**Computed volume per atom, band gap and density: crystals that contain magnesium**

The volume per atom, band gap and density shown here for 11 crystals that contain magnesium are calculated values. VASP was used, with OFR2 as the method. Unlike the other columns, the mean atomic mass follows directly from the formula.

| crystal | structure | volume per atom (Å³) | band gap (eV) | density (g/cm³) | mean atomic mass (u) |
|---|---|---|---|---|---|
| MgZn2O3 | P3m1 | 11.8 | 1.18 | 4.76 | 33.8 |
| MgZnTe2 | P-31m | 24.3 | 0.00 | 5.89 | 86.2 |
| Mg2Zn2CdTe5 | I-4m2 | 31.0 | 1.67 | 4.98 | 93.0 |
| MgCdTe2 | Cm | 33.5 | 1.80 | 4.86 | 98.0 |
| MgZr2Ti | P4/mmm | 21.1 | 0.00 | 5.00 | 63.7 |
| MgCdS2 | Cm | 23.5 | 2.23 | 3.55 | 50.2 |
| KMgF3 | cubic perovskite | 12.4 | 7.47 | 3.21 | 24.1 |
| Mg2Ge | antifluorite | 21.0 | 0.30 | 3.19 | 40.4 |
| MgCd2O3 | P3m1 | 14.8 | 0.00 | 5.56 | 49.5 |
| MgTe | zinc blende | 32.9 | 2.81 | 3.84 | 76.0 |
| MgCdTeS | Cm | 27.9 | 1.48 | 4.41 | 74.1 |

A tendency can be seen for the band gap to be smaller in crystals whose density is higher. MgCdTe2 and Mg2Ge go against this. Although the density of MgCdTe2 (4.86 g/cm³) is higher than that of Mg2Ge (3.19 g/cm³), a larger band gap is obtained for MgCdTe2: 1.80 eV against 0.30 eV.

The highest density in the table is found for MgZnTe2 (5.89 g/cm³), the lowest for Mg2Ge (3.19 g/cm³). The mean density is 5.21 g/cm³ for the 3 crystals that contain zinc and 4.20 g/cm³ for all others.